# Volumes per atom for a set of crystals that contain caesium

For 15 crystals that contain caesium we tabulate the volumes per atom. These are computed results, obtained with PET-MAD-S 1.6 using UPET 0.3.1. The mean atomic mass in the table is not a calculated result. It follows directly from the chemical formula.

| crystal | structure | mean atomic mass (u) | volume per atom (Å³) |
|---|---|---|---|
| CsZn4AsN2 | P4/mmm | 62.17 | 17.291 |
| CsKY2Cd2N4 | I-42m | 63.07 | 23.907 |
| CsSnBrCl2 | P4/mmm | 80.48 | 36.185 |
| Cs2KAgF6 | Fm-3m | 52.68 | 19.742 |
| Cs2AuSbCl6 | P4/mmm | 79.72 | 31.957 |
| CsAgClF | P4/mmm | 73.81 | 29.732 |
| Cs2InAgF6 | Fm-3m | 60.25 | 18.616 |
| Cs2PbClF6 | Fm-3m | 62.25 | 22.576 |
| CsRbInAgI6 | F-43m | 120.25 | 41.279 |
| CsRbSCl6 | P4/nmm | 51.46 | 28.838 |
| Cs2AgBi | Cmcm | 145.67 | 43.865 |
| Cs3Na2Cl5 | P4/mmm | 62.20 | 29.685 |
| Cs2CdSnBr2Cl4 | I4/mmm | 79.85 | 33.413 |
| Cs2NaAlF6 | Fm-3m | 42.98 | 15.835 |
| CsLaAl2Ge2 | Pmm2 | 78.51 | 27.177 |

The volume per atom ranges from 15.835 Å³ for Cs2NaAlF6 up to 43.865 Å³ for Cs2AgBi. There is a tendency, rather than a strict rule, for a larger volume per atom to accompany a higher mean atomic mass. Compare CsRbSCl6 with CsZn4AsN2. The volume per atom is 28.838 Å³ for CsRbSCl6 and 17.291 Å³ for CsZn4AsN2, so CsRbSCl6 has the larger volume per atom, but its mean atomic mass is lower: 51.46 u against 62.17 u. Of the crystals in the table, 5 contain fluorine. Their volume per atom averages 21.300 Å³, against 31.360 Å³ for the others.